# Results for films that contain aluminium: electron affinity, band gap and ionisation energy

The table lists the electron affinity, band gap and ionisation energy of 13 films that contain aluminium, calculated with HSE06@PBE in GPAW. Relaxation of the crystal structures had been done with PBEsol before the present calculations.

| crystal | crystal structure | film | electron affinity (eV) | band gap (eV) | ionisation energy (eV) |
|---|---|---|---|---|---|
| AlGaO3(100) | C2/m | 5.9 Å | 3.55 | 5.00 | 8.555 |
| AlHO2(001) | Pa-3 | 11.9 Å | 2.27 | 6.03 | 8.299 |
| GaAlP2(100) | Pmn2_1 | 3.8 Å | 3.51 | 2.88 | 6.396 |
| Al3Ga2P4N(010) | Cm | 7.4 Å | 3.79 | 2.26 | 6.052 |
| Al2GaP3(010) | Imm2 | 11.6 Å | 4.06 | 1.96 | 6.016 |
| AlBN2(11-20) | P3m1 | 5.7 Å | 2.40 | 3.55 | 5.952 |
| AlGa2In3P6(100) | C2 | 6.0 Å | 4.60 | 1.27 | 5.862 |
| Al5InO9(0001) | – | 13 Å, In at the surface | 2.14 | 3.61 | 5.754 |
| Al2GaAsP2(010) | Imm2 | 5.9 Å | 4.78 | 0.86 | 5.641 |
| Al2BP3(100) | I-4m2 | 7.2 Å | 4.51 | 1.02 | 5.528 |
| Al2Ga2SbP2Cl3(100) | – | 10 Å, Sb at the surface | 3.44 | 1.96 | 5.400 |
| AlIn2SbP2(100) | Imm2 | 8.4 Å | 3.70 | 1.59 | 5.291 |
| AlSb(11-20) | wurtzite | 10.9 Å | 3.66 | 1.62 | 5.276 |

No crystal here exceeds Al2GaAsP2(010) in electron affinity, and none falls below Al5InO9(0001). The electron affinity and the band gap mostly move in opposite directions: crystals with a larger electron affinity usually show a smaller band gap. Compare AlGaO3(100) and AlBN2(11-20): the first has the larger electron affinity, 3.55 eV against 2.40 eV, but its band gap is larger, 5.00 eV against 3.55 eV. For AlGaO3(100) and GaAlP2(100), the electron affinity is almost the same (3.55 eV and 3.51 eV), while the band gap is 5.00 eV for the first and 2.88 eV for the second.